The density of states near the Fermi level, volume per atom and density shown here for 9 crystals that contain nickel were obtained by calculation, with PBEsol as the method and VASP 6.6.1 as the program. The mean atomic mass in the table is taken from the formula rather than from the calculations.

| crystal | structure | mean atomic mass (u) | DOS within 0.2 eV of the Fermi level (states/eV per atom) | volume per atom (Å³) | density (g/cm³) |
|---|---|---|---|---|---|
| Al3Ni2Pt | P4/mmm | 66 | 0.384 | 12.609 | 8.635 |
| AlNiCu | Fmmm | 50 | 0.445 | 12.580 | 6.566 |
| InNiAg | I4mm | 94 | 0.475 | 15.701 | 9.919 |
| Hf6NiSb2 | P-62m | 153 | 0.586 | 19.974 | 12.684 |
| Mn2Ni2N | Cmmm | 48 | 0.769 | 10.198 | 7.857 |
| Ni2PCl | P3m1 | 46 | 0.923 | 14.697 | 5.192 |
| FeCoNiPd | Pmm2 | 70 | 1.036 | 11.792 | 9.854 |
| Ti4Ni3Ir | P4/mmm | 70 | 1.272 | 13.501 | 8.606 |
| TmNiSb | half-Heusler | 116 | 3.192 | 20.457 | 9.453 |

No crystal in the table exceeds TmNiSb in volume per atom, which reaches 20.457 Å³ there, and none falls below Mn2Ni2N, at 10.198 Å³. As a rule, though not a strict one, the crystals with a larger volume per atom are also those with a higher mean atomic mass. Ni2PCl does not fit this tendency: its volume per atom is larger than that of FeCoNiPd (14.697 Å³ against 11.792 Å³), yet its mean atomic mass is lower (46 u against 70 u).